Films that contain nickel: density of states near the Fermi level, mean nearest-neighbour distance and net spin moment per atom

These are my PBE results from VASP 6.6.1 for 17 films that contain nickel, listing the density of states near the Fermi level, mean nearest-neighbour distance and net spin moment per atom of each.

| crystal | crystal structure | film | DOS within 0.2 eV of the Fermi level (states/eV per atom) | mean nearest-neighbour distance (Å) | net moment per atom (μB) |
|---|---|---|---|---|---|
| TaNi2Cu3(111) | – | 13 Å, Ta at the surface | 0.867 | 2.376 | 0.14 |
| NiCu(11-20) | R-3m | 5.0 Å | 1.243 | 2.429 | 0.20 |
| NiMoSi(110) | half-Heusler | 7.9 Å | 1.067 | 2.384 | 0.21 |
| Ti4Ta2Ni3(111) | – | 10 Å, Ta at the surface | 1.634 | 2.506 | 0.32 |
| Ni2Cu(11-20) | CdI2 type | 6.3 Å | 1.414 | 2.417 | 0.41 |
| NiPd(11-20) | R-3m | 4.0 Å | 1.801 | 2.498 | 0.58 |
| Ni2Pd(11-20) | – | 8 Å, Pd at the surface | 1.946 | 2.458 | 0.59 |
| NiPt(11-20) | WC type | 8.2 Å | 1.513 | 2.514 | 0.61 |
| Ni3Pt(111) | – | 8 Å, Pt at the surface | 1.702 | 2.543 | 0.64 |
| NiO(001) | – | 8 Å, Ni at the surface | 0.544 | 2.082 | 0.89 |
| CoNiPt(001) | – | 13 Å, Pt at the surface | 1.258 | 2.534 | 0.98 |
| FeNi6(100) | C2/m | 4.1 Å | 1.488 | 2.407 | 1.02 |
| MnNiP(010) | Pnma | 3.4 Å | 0.711 | 2.292 | 1.16 |
| FeCoNi2(110) | Pmm2 | 8.1 Å | 1.103 | 2.440 | 1.44 |
| Fe5Co6Ni9(111) | – | 10 Å, Co at the surface | 0.981 | 2.472 | 1.52 |
| Fe2Co3Ni3(111) | – | 8 Å, Co at the surface | 1.006 | 2.455 | 1.59 |
| Fe3CoNi2(010) | C2/m | 3.6 Å | 1.376 | 2.417 | 1.98 |

As a rough trend, the entries with a higher density of states near the Fermi level also have a larger mean nearest-neighbour distance. One case that doesn't fit is FeNi6(100) compared with Fe5Co6Ni9(111). The density of states near the Fermi level of FeNi6(100) is 1.488 states/eV per atom and that of Fe5Co6Ni9(111) is 0.981 states/eV per atom, but the mean nearest-neighbour distance of FeNi6(100) (2.407 Å) is smaller than the 2.472 Å of Fe5Co6Ni9(111). Ni2Pd(11-20) has the highest density of states near the Fermi level in the table at 1.946 states/eV per atom, and NiO(001) has the lowest density of states near the Fermi level at 0.544 states/eV per atom.